The table below lists the electron affinity, ionisation energy and band gap of 14 films with (100) faces, all calculated with r2SCAN in VASP.

```
crystal	crystal structure	film	electron affinity (eV)	ionisation energy (eV)	band gap (eV)
GeSnO4(100)	P-42_1m	4.6 Å	5.63	8.803	3.17
CdCu2GeSe4(100)	I-42m	11.5 Å	4.89	5.792	0.90
Cs2PdI6(100)	I4/mmm	4.4 Å	4.85	5.981	1.13
Ga6Sb2AsP3(100)	C2	18.4 Å	4.06	5.047	0.99
Al2Ga3Sb5(100)	Imm2	8.7 Å	3.95	4.889	0.94
Al2AsP(100)	Pmn2_1	3.9 Å	3.62	6.063	2.45
Ga3As2P(100)	I-4m2	4.0 Å	3.59	5.481	1.89
AlGa4As5(100)	Imm2	4.0 Å	3.57	5.560	1.99
InCl(100)	Cmcm	6.4 Å	3.30	5.367	2.07
GaAlN2(100)	Pca2_1	10.9 Å	3.26	5.845	2.58
BaTeS2(100)	P-42_1m	3.6 Å	3.26	4.531	1.28
Sc2O3(100)	C2/m	22.5 Å	2.51	6.817	4.30
Al2O3(100)	C2/m	17.4 Å	1.88	7.114	5.23
KHF2(100)	I4/mcm	13.7 Å	0.84	8.669	7.82
```

With 8.803 eV, GeSnO4(100) shows the highest ionisation energy of the set, whereas BaTeS2(100), at 4.531 eV, shows the lowest ionisation energy. Where the band gap is larger, the ionisation energy is mostly higher too. For InCl(100) and Cs2PdI6(100) the tendency does not hold. With 2.07 eV, the band gap of InCl(100) is larger than the 1.13 eV of Cs2PdI6(100), yet its ionisation energy, 5.367 eV, is lower than 5.981 eV. A mean ionisation energy of 7.578 eV is found for the 3 crystals that contain oxygen, compared with 5.748 eV for the others.